For 10 crystals of space group C2/c, the table shows band gap, effective electron mass and refractive index. These are results of PBEsol calculations run in VASP.

| crystal | band gap (eV) | electron mass (mₑ) | long-wavelength refractive index |
|---|---|---|---|
| CO2 | 6.9 | 1.0 | 1.81 |
| Li2CO3 | 5.0 | 1.9 | 1.57 |
| MgSiO3 | 4.6 | 0.4 | 1.68 |
| NaLiNb2O6 | 3.8 | 3.8 | 1.99 |
| NaMgBO3 | 3.7 | 0.5 | 1.66 |
| RbNaTiO3 | 3.6 | 1.8 | 1.85 |
| Si2SnO6 | 3.2 | 0.5 | 1.76 |
| BiSbO4 | 2.7 | 0.7 | 2.36 |
| SbO2 | 2.2 | 0.8 | 2.33 |
| RbTiAgO3 | 1.8 | 0.7 | 2.11 |

Of the crystals listed, BiSbO4 has the highest refractive index (2.36). The lowest belongs to Li2CO3 (1.57). Crystals with a higher refractive index mostly have a smaller band gap. Not every pair follows the tendency. CO2 has a higher refractive index than NaMgBO3 (1.81 and 1.66), but its band gap is larger (6.9 eV and 3.7 eV). NaLiNb2O6 and Si2SnO6 give one more counter-example. With the higher refractive index of the two, 1.99 against 1.76, NaLiNb2O6 still has the larger band gap: 3.8 eV against 3.2 eV.